Calculated minimum direct gaps of crystals that contain magnesium

The table below lists the minimum direct gaps of 6 crystals that contain magnesium, as calculated with PBE in Quantum ESPRESSO. Structural relaxation was carried out earlier with r2SCAN, and the relaxed structures served as input for these calculations. No calculation is needed for the mean atomic mass, since it follows from the formula alone.

```
crystal     structure  minimum direct gap (eV)  mean atomic mass (u)
MgB2C2           Pnnm                     1.81                  14.0
MgZnO2          P-6m2                     2.07                  30.4
Mg2ZnCdO4          Pm                     1.20                  36.3
Mg2HfTiO6       Fm-3m                     1.24                  37.1
Mg4IBr7            Cm                     2.88                  65.3
Mg2PbTe2Se       Imm2                     1.67                  98.3
```

Of the crystals in the table, Mg4IBr7 has the largest minimum direct gap, at 2.88 eV, and Mg2ZnCdO4 the smallest minimum direct gap, at 1.20 eV. The values for minimum direct gap and mean atomic mass appear unrelated in this table. Averaged over the 3 crystals that contain oxygen, the minimum direct gap is 1.50 eV. For the rest of the table the mean is 2.12 eV.